## Computed maximum gap near the Fermi level and change in volume per atom for point defects in crystals that contain chlorine

Below are 10 point defects in crystals that contain chlorine with their maximum gap near the Fermi level and change in volume per atom. All values were calculated with r2SCAN using VASP.

```
crystal   crystal structure                      defect  max. gap near the Fermi level (eV)  change in volume (%)
SrClF                P4/nmm  Te-doped, cell of 24 atoms                               4.376                 4.889
AgCl              rock salt                      25% Mg                               1.167                 2.654
BaCl2              fluorite  Ca-doped, cell of 24 atoms                               5.609                -2.971
SrCl2              fluorite  Ba-doped, cell of 24 atoms                               5.875                 1.867
Li3ClO                Pm-3m   F-doped, cell of 40 atoms                               5.468                 2.783
YClO                 P4/nmm  Zr-doped, cell of 24 atoms                               4.248                 0.624
LaTeCl               P4/nmm                    12.5% Ba                               1.175                 1.805
Cs2SnCl6              Fm-3m                      25% Ba                               2.384                -4.061
CaCl2                  Pnnm                    12.5% Sb                               2.076                 3.020
Cd2AgCCl               P4mm  Hg-doped, cell of 30 atoms                               1.015                 1.108
```

Among these, Ba-doped SrCl2 has the largest maximum gap near the Fermi level (5.875 eV) and Hg-doped Cd2AgCCl has the smallest maximum gap near the Fermi level (1.015 eV). Sorting by maximum gap near the Fermi level doesn't bring the change in volume per atom into any clear order here.